## Memo on formation energy, density and mean nearest-neighbour distance of crystals of space group C2/m

This memo covers 10 crystals of space group C2/m. For each one the table gives the formation energy, density and mean nearest-neighbour distance, calculated with PBEsol in GPAW 26.7.0.

| crystal | formation energy (eV/atom) | density (g/cm³) | mean nearest-neighbour distance (Å) |
|---|---|---|---|
| NaSbS2 | -0.7043 | 3.88 | 2.5964 |
| ZrTiO4 | -3.2873 | 4.39 | 1.9521 |
| Mg2GeSnO6 | -2.0670 | 5.55 | 1.9865 |
| Sr2CdTeO6 | -2.0410 | 6.23 | 2.0726 |
| La8TeSe2SO8 | -3.0834 | 6.33 | 2.5358 |
| Zr2SiGe | -0.6737 | 6.50 | 2.7218 |
| Tl2SnPbTe4 | -0.2369 | 8.17 | 3.1059 |
| Au2P3 | -0.1202 | 8.62 | 2.2619 |
| CoCu | 0.1407 | 9.29 | 2.4167 |
| Y2Re4Si2BC | -0.4818 | 10.67 | 2.2148 |

CoCu has the highest formation energy in the table, at 0.1407 eV/atom, and ZrTiO4 the lowest formation energy, at -3.2873 eV/atom. Crystals with a higher formation energy tend to have a higher density as well, though not in every case. Not every crystal fits. Compared with La8TeSe2SO8, NaSbS2 has a higher formation energy (-0.7043 eV/atom versus -3.0834 eV/atom) but a lower density (3.88 g/cm³ versus 6.33 g/cm³). Taking only the 4 crystals that contain oxygen, I get a mean formation energy of -2.6197 eV/atom, compared with -0.3460 eV/atom for all other entries.